## Computed minimum direct gap and formation energy of crystals that contain silicon

Listed here are 15 crystals that contain silicon with their minimum direct gap and formation energy. These are calculated values, obtained with RPBE in SIESTA, not measurements. The mean atomic mass is given from the formula of each crystal. No calculation of the structure enters it.

| crystal | structure | minimum direct gap (eV) | formation energy (eV/atom) | mean atomic mass (u) |
|---|---|---|---|---|
| TiSi3C4 | R3m | 1.56 | -0.16 | 22.52 |
| Mg2SiO4 | spinel | 4.41 | -2.56 | 20.10 |
| TiSi2O6 | C222 | 4.08 | -2.64 | 22.23 |
| SiO2 | I-42d | 6.24 | -2.60 | 20.03 |
| SiCO4 | Cc | 6.75 | -1.55 | 17.35 |
| HfSiO4 | F-43m | 5.36 | -2.87 | 45.10 |
| HgSiCS | P3m1 | 0.20 | 0.26 | 68.19 |
| Si2SnO6 | C2 | 3.19 | -2.07 | 30.10 |
| ZrSi2O6 | C222 | 5.26 | -2.71 | 27.04 |
| HfSi3C4 | R3m | 1.43 | -0.10 | 38.85 |
| TiSi2SnO8 | Pmmm | 1.15 | -2.03 | 29.23 |
| HfSi2SnO8 | Immm | 1.82 | -2.26 | 40.11 |
| SiGe | C2/c | 0.91 | 0.02 | 50.36 |
| SiSn | C2/c | 0.28 | 0.12 | 73.40 |
| Si3GeO8 | P3 | 4.47 | -2.26 | 23.74 |

Among these crystals the formation energy is highest for HgSiCS and lowest for HfSiO4, with values of 0.26 eV/atom and -2.87 eV/atom. As a rule, crystals with a higher formation energy have a smaller minimum direct gap, though the tendency is not strict.

SiCO4 and TiSi2O6 show an exception. The formation energy is higher for SiCO4 (-1.55 eV/atom, against -2.64 eV/atom for TiSi2O6), yet the minimum direct gap of SiCO4 is larger: 6.75 eV against 4.08 eV. The 10 crystals that contain oxygen have a mean formation energy of -2.35 eV/atom. For the others the mean is 0.03 eV/atom.